Calculations with MACE-MPA-0 in MACE 0.3.16 give the outward shift of the neighbours and maximum shift of a host atom of 16 point defects in crystals that contain oxygen, collected in the table below.

| crystal | crystal structure | defect | mean outward shift of neighbours (Å) | max. shift of a host atom (Å) |
|---|---|---|---|---|
| SiO2 | P3_121 | O vacancy, cell of 26 atoms | -0.342 | 0.71 |
| MgSiO3 | Pnma | Si-on-Mg antisite, cell of 40 atoms | -0.037 | 0.16 |
| Zr10Al6O | P-31m | Al vacancy, cell of 33 atoms | -0.032 | 0.41 |
| Ba2CuTeO2 | P4/mmm | Te vacancy, cell of 23 atoms | 0.003 | 0.10 |
| NiSb2O4 | P4_2/mbc | Ni-on-Sb antisite, cell of 28 atoms | 0.014 | 0.25 |
| Na2IrO3 | C2/m | O vacancy (site 2 of 2), cell of 35 atoms | 0.025 | 0.20 |
| Ta2NbVO8 | Cmm2 | Nb-on-Ta antisite (site 1 of 2), cell of 24 atoms | 0.028 | 0.03 |
| Ga2O3 | C2/m | Ga vacancy (4-fold site), cell of 29 atoms | 0.039 | 0.29 |
| HfSnO4 | Pmn2_1 | O vacancy (next to 3 Sn), cell of 23 atoms | 0.064 | 0.19 |
| Na2SO4 | Cmcm | Na vacancy (6-fold site), cell of 27 atoms | 0.091 | 0.45 |
| Ba2Cu3O5 | Cmmm | O vacancy (site 3 of 3), cell of 49 atoms | 0.101 | 0.21 |
| MgZn4O5 | R-3m | Zn vacancy (site 1 of 2), cell of 39 atoms | 0.108 | 0.13 |
| ReW2O9 | Cmmm | O vacancy (site 2 of 4), cell of 23 atoms | 0.149 | 0.33 |
| GaAgO2 | R-3m | Ag-on-Ga antisite, cell of 28 atoms | 0.162 | 0.17 |
| MgZn4CdO6 | P3m1 | Zn vacancy (site 3 of 4), cell of 35 atoms | 0.289 | 0.44 |
| Ti3WO8 | Cmmm | O vacancy (site 2 of 3), cell of 23 atoms | 0.336 | 0.40 |

Whatever connection there may be between maximum shift of a host atom and outward shift of the neighbours, it does not show up in these numbers. Looking at maximum shift of a host atom alone, the O vacancy in SiO2 leads with 0.71 Å, and the Nb-on-Ta antisite in Ta2NbVO8 trails with 0.03 Å.